Point defects in crystals that contain boron: density of states near the Fermi level and maximum atomic spin moment

The table below lists the density of states near the Fermi level and maximum atomic spin moment of 13 point defects in crystals that contain boron, as calculated with r2SCAN in the unnamed plane-wave code. The underlying structures are those obtained from an earlier relaxation with PBEsol.

| crystal | crystal structure | defect | DOS within 0.4 eV of the Fermi level (states/eV per atom) | max. spin moment of an atom (μB) |
|---|---|---|---|---|
| FeNiB2 | Amm2 | B vacancy (site 1 of 2), cell of 23 atoms | 0.4 | 1.282 |
| Co3NiB2 | Cmmm | 16.7% Pt | 0.7 | 1.516 |
| FeCoB | Ima2 | 25% C | 0.5 | 2.382 |
| CoB | Pnma | Mn-doped, cell of 32 atoms | 0.4 | 1.734 |
| FeNiB | Ima2 | B-on-Ni antisite, cell of 24 atoms | 0.5 | 2.447 |
| Fe2B | I4/mcm | H interstitial, cell of 25 atoms | 0.5 | 2.334 |
| MnIrB2P2 | P1 | S-doped, cell of 36 atoms | 0.3 | 2.751 |
| FeCo2NiB2 | Cm | Co-on-Ni antisite, cell of 36 atoms | 0.7 | 2.523 |
| MnFe2NiB2 | Fmm2 | Cu-doped, cell of 36 atoms | 0.5 | 2.636 |
| FeCoB2 | Pmn2_1 | Co-on-Fe antisite, cell of 32 atoms | 0.5 | 1.716 |
| Fe2CoNiB2 | Fmm2 | C interstitial, cell of 37 atoms | 0.6 | 2.309 |
| FeNi3B4 | Pm | Co-doped, cell of 32 atoms | 0.3 | 1.635 |
| CoNiB | Ima2 | O interstitial, cell of 25 atoms | 0.6 | 1.105 |

The extremes of the maximum atomic spin moment in this set are S-doped MnIrB2P2, at 2.751 μB, and the O interstitial in CoNiB, at 1.105 μB, the former being the largest and the latter the smallest. No clear relation between the maximum atomic spin moment and the density of states near the Fermi level appears in this table.